## Minimum optical phonon frequency and Debye temperature for a set of crystals of three elements

For each of 13 crystals of three elements, the table shows the minimum optical phonon frequency and Debye temperature. These figures were computed with PET-MAD-S 1.6, using UPET.

\begin{tabular}{lrr}
\hline
crystal & min. optical phonon at Γ (cm⁻¹) & elastic Debye temperature (K) \\
\hline
Ti3VC4 (I4/mmm) & 205.46 & 883 \\
YSc4N5 (C2/m) & 175.47 & 813 \\
Zr3HfN4 (C2/m) & 121.60 & 557 \\
Hf3Ti2N5 (C2/m) & 100.16 & 538 \\
TiVSi2 (Pmmm) & 87.24 & 535 \\
HfTa3C4 (P4/mmm) & 71.89 & 477 \\
NaYF4 (R-3m) & 113.27 & 429 \\
VMoC2 (R3m) & 125.72 & 416 \\
Mg4TeS3 (P3m1) & 46.37 & 302 \\
KTlCl2 (P-3m1) & 43.59 & 161 \\
CsTlF2 (P4/mmm) & -143.27 & 157 \\
HgPbTe2 (P4/mmm) & 14.57 & 153 \\
Pb4CI4 (I4/mmm) & -204.41 & 114 \\
\hline
\end{tabular}

Among these crystals, Ti3VC4 has the highest minimum optical phonon frequency (205.46 cm⁻¹) and Pb4CI4 the lowest minimum optical phonon frequency (-204.41 cm⁻¹). The minimum optical phonon frequency mostly follows the Debye temperature. A higher Debye temperature usually comes with a higher minimum optical phonon frequency. Compare Hf3Ti2N5 with VMoC2. With 538 K against 416 K, Hf3Ti2N5 has the higher Debye temperature. Its minimum optical phonon frequency, however, is lower, at 100.16 cm⁻¹ against 125.72 cm⁻¹. The 3 crystals that contain vanadium have a mean minimum optical phonon frequency of 139.47 cm⁻¹. For the others, the mean is 33.92 cm⁻¹. Negative values in the table are imaginary frequencies, written with a minus sign. Where one appears, the structure is not stable as given.